**Notes on maximum shift of a host atom, defect formation energy and outward shift of the neighbours in silicon vacancies**

Table of maximum shift of a host atom, defect formation energy and outward shift of the neighbours, calculated with MACE-MPA-0 in MACE, covering 7 silicon vacancies.

| crystal | crystal structure | defect | max. shift of a host atom (Å) | defect formation energy (eV) | mean outward shift of neighbours (Å) |
|---|---|---|---|---|---|
| Ta3Si4Ge2 | C2 | Si vacancy (next to 5 Si and 5 Ta), cell of 26 atoms | 0.12 | 1.7 | 0.0 |
| SiO2 | P6_322 | Si vacancy, cell of 35 atoms | 0.22 | 7.1 | 0.0 |
| Si2GeN4 | I-42d | Si vacancy, cell of 27 atoms | 0.72 | 9.9 | 0.2 |
| Si13Ge3 | Pm | Si vacancy (site 10 of 13), cell of 31 atoms | 0.36 | 2.6 | −0.2 |
| MgSiN2 | I-42d | Si vacancy, cell of 31 atoms | 0.22 | 12.1 | 0.2 |
| WMoSi2Ge2 | Amm2 | Si vacancy (next to 3 Ge, 3 Mo, 2 Si and 2 W), cell of 35 atoms | 0.18 | 1.8 | 0.0 |
| Si10Ge12SnPb | P1 | Si vacancy (site 5 of 10), cell of 23 atoms | 0.50 | 1.5 | −0.3 |

The highest defect formation energy in the table is that of the Si vacancy in MgSiN2 (12.1 eV), the lowest that of the Si vacancy in Si10Ge12SnPb (1.5 eV). There is a general tendency here for a higher defect formation energy to go with a larger outward shift of the neighbours. Compare the Si vacancy in Si13Ge3 with the Si vacancy in Ta3Si4Ge2: the Si vacancy in Si13Ge3 has the higher defect formation energy (2.6 eV against 1.7 eV) but the smaller outward shift of the neighbours (−0.2 Å against 0.0 Å). Note on defects: neutral, and energies for atoms swapped with the pure elements.